Mean nearest-neighbour distance and maximum atomic spin moment of films with (10-11) faces

This table holds calculated mean nearest-neighbour distance and maximum atomic spin moment for 7 films with (10-11) faces. The method was r2SCAN, run in the unnamed plane-wave code.

```
crystal            crystal structure                     film  mean nearest-neighbour distance (Å)  max. spin moment of an atom (μB)
CoAs2O6(10-11)                 P-31m                    6.1 Å                                1.799                             2.623
Mn2ZnO6(10-11)                 P-31m                   11.9 Å                                1.800                             2.430
TiNiO3(10-11)                    R-3                    8.4 Å                                1.856                             1.627
TiFeO3(10-11)                    R-3                    8.3 Å                                1.866                             3.419
Zr13Ti2O10(10-11)                  –  12 Å, Ti at the surface                                2.168                             0.425
Ni(10-11)                       R-3m                   10.5 Å                                2.424                             0.915
FeSn(10-11)                   P6/mmm                    8.4 Å                                2.592                             2.890
```

These crystals show no clear relation between mean nearest-neighbour distance and maximum atomic spin moment. The maximum atomic spin moment ranges from 0.425 μB for Zr13Ti2O10(10-11) to 3.419 μB for TiFeO3(10-11).